# Crystals of two elements and their volumes per atom

This table presents the volumes per atom of 18 crystals of two elements. The values were computed with PBEsol using Quantum ESPRESSO. The mean atomic mass is not a result of the calculations but follows directly from the chemical formula.

```
crystal    structure  mean atomic mass (u)  volume per atom (Å³)
TaW7           Im-3m                183.48                15.857
CuW3           Fm-3m                153.77                14.782
Au3As     Cu3Au type                166.46                17.405
GaPt7          Fm-3m                179.41                14.867
Y3Cu2         P6_3/m                 78.76                23.061
Al3Co2         P-3m1                 39.76                13.275
NiIr            R-3m                125.46                12.430
Si5C           P-3m1                 25.41                16.441
Sn7C           P-43m                105.37                29.185
AlAs       NiAs type                 50.95                18.076
Sr3Ca4            Cm                 60.45                45.192
NaBr     zinc blende                 51.45                35.026
Fe5Co2          C2/m                 56.73                11.033
BaSe2           Cmcm                 98.42                33.630
VO2           P2_1/c                 27.65                 9.004
Al3Cu4        I4/mmm                 47.88                12.739
Nb2W          I4/mmm                123.22                16.768
Au5Sn            R32                183.93                17.824
```

The extremes of the volume per atom in this set are Sr3Ca4, at 45.192 Å³, and VO2, at 9.004 Å³, the former being the largest and the latter the smallest. Within this set, the mean atomic mass does not follow the volume per atom in any recognizable way. With volumes per atom of 18.076 Å³ and 17.824 Å³, AlAs and Au5Sn are almost alike in this respect, whereas their mean atomic masses, 50.95 u and 183.93 u, are clearly apart.